### Lanthanum-doped crystals, calculated change in volume per atom, distance to the site's neighbours and gap between filled and empty levels

Calculations with r2SCAN+D3(BJ)-ATM in the unnamed plane-wave code gave change in volume per atom, distance to the site's neighbours and gap between filled and empty levels for 6 lanthanum-doped crystals, as tabulated below.

```
crystal  crystal structure                      defect  change in volume (%)  mean distance to neighbours (Å)  gap between filled and empty levels (eV)
HfNb3O6                R-3  La-doped, cell of 40 atoms                 2.741                            2.339                                       0.2
ZrO2                rutile  La-doped, cell of 24 atoms                 4.581                            2.344                                       0.0
ScTaO4                Pnc2  La-doped, cell of 24 atoms                 4.889                            2.364                                       4.0
CaClF             P6_3/mmc  La-doped, cell of 24 atoms                 2.184                            2.392                                       0.0
YS2                   C2/m  La-doped, cell of 24 atoms                 2.005                            2.902                                       2.2
ThPtSn        half-Heusler  La-doped, cell of 24 atoms                 0.209                            3.017                                       0.0
```

Distance to the site's neighbours and change in volume per atom tend to move in opposite directions: where distance to the site's neighbours is larger, change in volume per atom is usually smaller. La-doped ScTaO4 and La-doped HfNb3O6 run against this tendency. La-doped ScTaO4 has the larger distance to the site's neighbours, 2.364 Å against 2.339 Å, yet its change in volume per atom is larger: 4.889 % against 2.741 %. The distance to the site's neighbours of La-doped HfNb3O6 is 2.339 Å, close to 2.364 Å for La-doped ScTaO4. Their change in volume per atom values, 2.741 % and 4.889 %, are clearly apart. Values of distance to the site's neighbours range from 2.339 Å for La-doped HfNb3O6 to 3.017 Å for La-doped ThPtSn.